Mean nearest-neighbour distance, maximum zone-centre phonon frequency without LO shift and minimum optical phonon frequency of crystals of space group R3m

The table lists the mean nearest-neighbour distance, maximum zone-centre phonon frequency without LO shift and minimum optical phonon frequency of 11 crystals of space group R3m, as calculated with PET-OMat-S in UPET.

```
crystal	mean nearest-neighbour distance (Å)	max. phonon at Γ, no LO shift (cm⁻¹)	min. optical phonon at Γ (cm⁻¹)
AlBAsN	1.80	832.65	153.49
Si4C	2.09	732.59	84.86
HfTi3C3N	2.18	690.64	113.31
FeAgSeO	2.39	281.25	26.48
MgZn2Cd2S5	2.42	371.70	35.81
Zn3Cd2SeS4	2.42	321.28	27.87
Mg5Zn3Se7S	2.52	361.73	22.68
Mg5Te2S3	2.53	380.00	28.31
ZnInAsTe	2.58	213.17	40.49
GaIn3As4	2.61	234.37	36.27
Cd4SnTeSe4	2.91	152.09	-30.16
```

Among the crystals listed, Cd4SnTeSe4 has the largest mean nearest-neighbour distance, at 2.91 Å, and AlBAsN the smallest, at 1.80 Å. Crystals with a higher maximum zone-centre phonon frequency without LO shift tend to have a smaller mean nearest-neighbour distance. This tendency is not followed by Mg5Te2S3 and FeAgSeO. Although Mg5Te2S3 has the higher maximum zone-centre phonon frequency without LO shift (380.00 cm⁻¹ against 281.25 cm⁻¹), its mean nearest-neighbour distance is larger (2.53 Å against 2.39 Å).

Where a phonon frequency is shown as negative, an imaginary frequency is meant. A structure with an imaginary frequency is not stable in the form in which it was calculated. Whether each of these crystals can actually be made is not shown by such calculations, and some are known only on paper.